Listed below are 13 crystals of space group Amm2 that contain sulfur together with their formation energy and band gap. All values were obtained from PBEsol calculations performed in VASP 6.6.1.

| crystal | formation energy (eV/atom) | band gap (eV) |
|---|---|---|
| Li12Ga4SO11 | -1.764 | 1.76 |
| Zn3CdTe2SeS | -0.502 | 0.71 |
| Zn4TeS3 | -0.652 | 0.65 |
| Na5LiS6 | -0.842 | 0.59 |
| Zn3CdTe2S2 | -0.510 | 0.51 |
| KScPb2S6 | -0.675 | 0.50 |
| ZrTiSe3S | -1.141 | 0.00 |
| Li12Mn4SO11 | -1.777 | 0.00 |
| Hg4TeSeS2 | -0.150 | 0.00 |
| ZnHg3TeSe2S | -0.233 | 0.00 |
| ZnHg3S4 | -0.311 | 0.00 |
| CdCu3S4 | -0.210 | 0.00 |
| RbNbS3 | -1.016 | 0.00 |

No systematic connection between the formation energy and the band gap is apparent in these data. Of the crystals listed, Hg4TeSeS2 has the highest formation energy (-0.150 eV/atom) and Li12Mn4SO11 the lowest (-1.777 eV/atom).

Not every crystal listed here has necessarily been made, and calculations of this kind cannot establish whether it can be. Some are known only on paper.